The density of states near the Fermi level, work function and mean nearest-neighbour distance given here for 10 films with (110) faces are results of PBE calculations carried out with VASP 6.6.1.

```
crystal          crystal structure                     film  DOS within 0.2 eV of the Fermi level (states/eV per atom)  work function (eV)  mean nearest-neighbour distance (Å)
FeCoB(110)                    Fmmm                    7.2 Å                                                       0.76                4.40                                2.034
Al2Ni3Cu(110)                    –  12 Å, Cu at the surface                                                       0.55                4.76                                2.449
TiBeCo2(110)               Heusler                    3.9 Å                                                       0.81                4.26                                2.286
Ni2Pd7(110)                      –  12 Å, Ni at the surface                                                       1.56                4.49                                2.595
Al4CuPt(110)                  Cmme                    6.7 Å                                                       0.47                4.43                                2.513
HfC(110)                         –  10 Å, Hf at the surface                                                       0.31                3.53                                2.227
TiTa(110)                CsCl type                   11.6 Å                                                       1.83                4.54                                2.738
Pd(110)                          –  12 Å, Pd at the surface                                                       2.32                4.83                                2.736
NbC(110)               zinc blende                    8.6 Å                                                       0.40                3.94                                2.043
TiCoMo2Si2(110)                  –   8 Å, Ti at the surface                                                       0.79                3.83                                2.383
```

The largest work function in the table is found for Pd(110) (4.83 eV), the smallest for HfC(110) (3.53 eV). Where the mean nearest-neighbour distance is larger, the work function is usually larger too. An exception is TiCoMo2Si2(110): its mean nearest-neighbour distance is larger than that of FeCoB(110) (2.383 Å against 2.034 Å), yet its work function is smaller (3.83 eV against 4.40 eV).